Here you will find 12 germanium-doped crystals that contain carbon together with their change in volume per atom, gap between filled and empty levels and distance to the site's neighbours. Every value comes from an r2SCAN calculation run in the unnamed code.

```
crystal  crystal structure                      defect  change in volume (%)  gap between filled and empty levels (eV)  mean distance to neighbours (Å)
Sc4C3                I-43d  Ge-doped, cell of 28 atoms                  5.41                                      0.43                             2.51
MnCN2                 R-3m  Ge-doped, cell of 32 atoms                  5.15                                      0.00                             1.79
MgCN2                 R-3m  Ge-doped, cell of 64 atoms                  3.61                                      0.00                             1.75
SrB2C2              I4/mcm  Ge-doped, cell of 40 atoms                  3.22                                      0.00                             1.82
Si3C5                P-43m  Ge-doped, cell of 64 atoms                  2.61                                      1.11                             1.92
SiC                   P3m1  Ge-doped, cell of 70 atoms                  2.31                                      1.76                             2.17
CdCN2                 R-3m  Ge-doped, cell of 64 atoms                  1.54                                      2.02                             1.67
CaC2                  C2/m  Ge-doped, cell of 72 atoms                  1.32                                      1.38                             1.74
CuCSN                  R3m  Ge-doped, cell of 52 atoms                  1.25                                      0.54                             1.67
Si4SnC5                R3m  Ge-doped, cell of 70 atoms                  0.39                                      1.38                             1.99
Si2CN4                Aea2  Ge-doped, cell of 28 atoms                 -2.18                                      3.11                             1.65
SiC2N4               Pn-3m  Ge-doped, cell of 56 atoms                 -2.95                                      3.03                             1.62
```

The 5 crystals that contain silicon have a mean gap between filled and empty levels of 2.08 eV. The others average 0.62 eV. There is a general trend in the table for the change in volume per atom to be smaller where the gap between filled and empty levels is larger. An example that goes the other way: the gap between filled and empty levels of Ge-doped SiC (1.76 eV) is larger than that of Ge-doped CuCSN (0.54 eV), and still Ge-doped SiC has a larger change in volume per atom, 2.31 % compared with 1.25 %.